Table of change in volume per atom and distance to the site's neighbours for point defects in crystals that contain rhodium

Listed here are change in volume per atom and distance to the site's neighbours for 14 point defects in crystals that contain rhodium. They were obtained from calculations with MACE at the MACE-MPA-0 level.

| crystal | crystal structure | defect | change in volume (%) | mean distance to neighbours (Å) |
|---|---|---|---|---|
| MgRh2O4 | spinel | Zn-doped, cell of 28 atoms | -0.08 | 2.04 |
| LiRhO2 | Fd-3m | Zn-doped, cell of 32 atoms | 0.66 | 2.18 |
| Al2Rh | antifluorite | Si-doped, cell of 24 atoms | -0.67 | 2.43 |
| Al2CoRh | P4/mmm | Mn-doped, cell of 32 atoms | -0.37 | 2.53 |
| RhSe2 | Pa-3 | 6.25% Sb | 1.19 | 2.58 |
| TaCo2Rh | P4/mmm | 12.5% Ni | -0.77 | 2.62 |
| Rh3Ru7 | P3m1 | 16.7% Fe | -0.52 | 2.67 |
| Cu2RhMo | P-6m2 | 11.1% Mn | -0.31 | 2.67 |
| Rh | fcc | 12.5% Fe | -0.44 | 2.71 |
| Ti2Rh | I4/mcm | 12.5% Ag | 1.11 | 2.74 |
| Al6CoRhRu4 | P4mm | 8.33% Ga | 0.28 | 2.75 |
| Co2Rh | P-6m2 | 12.5% Au | 4.89 | 2.76 |
| HfRh3 | Cu3Au type | Zr-doped, cell of 32 atoms | 0.20 | 2.81 |
| LaIn5Rh | P4/mmm | Cd-doped, cell of 28 atoms | -0.32 | 3.33 |

The distance to the site's neighbours and the change in volume per atom show no consistent trend with respect to each other here. The distance to the site's neighbours of Al6CoRhRu4 with 8.33% Ga (2.75 Å) is close to that of Co2Rh with 12.5% Au (2.76 Å), while their changes in volume per atom differ markedly: 0.28 % against 4.89 %. In this table the change in volume per atom is largest for Co2Rh with 12.5% Au and smallest for TaCo2Rh with 12.5% Ni, with values of 4.89 % and -0.77 %.